The table below lists density of states near the Fermi level and work function for 11 films that contain silicon. All values are calculated, using rev-vdW-DF2 in CP2K. The structures were relaxed with r2SCAN before these calculations.

```
crystal          crystal structure    film  DOS within 0.2 eV of the Fermi level (states/eV per atom)  work function (eV)
BaMgSi(100)                 P4/nmm   9.2 Å                                                        0.3                2.76
Si3Ge2C(11-20)                P3m1   5.5 Å                                                        0.4                4.93
TaW3Si8(001)                  C2/m  11.9 Å                                                        0.4                4.49
TiTaSi2Ge2(100)                 C2   4.3 Å                                                        0.5                4.57
Ta3Si5Ge(001)                   C2  13.2 Å                                                        0.5                4.71
LaAlSi2(11-20)               P-3m1   4.2 Å                                                        0.6                3.95
W2MoSi4Ge2(100)               Fmm2   6.9 Å                                                        0.7                4.55
Hf2SiC(100)                   Imm2   9.3 Å                                                        0.7                4.10
HfSi(001)                     Pnma   7.8 Å                                                        0.8                4.30
Hf3Si2(101)                 P4/mbm   6.4 Å                                                        0.9                3.91
TiSi(001)                     Pnma   5.0 Å                                                        1.2                4.53
```

Sorting by work function doesn't put the densities of states near the Fermi level in any clear order. The work function ranges from 2.76 eV for BaMgSi(100) to 4.93 eV for Si3Ge2C(11-20).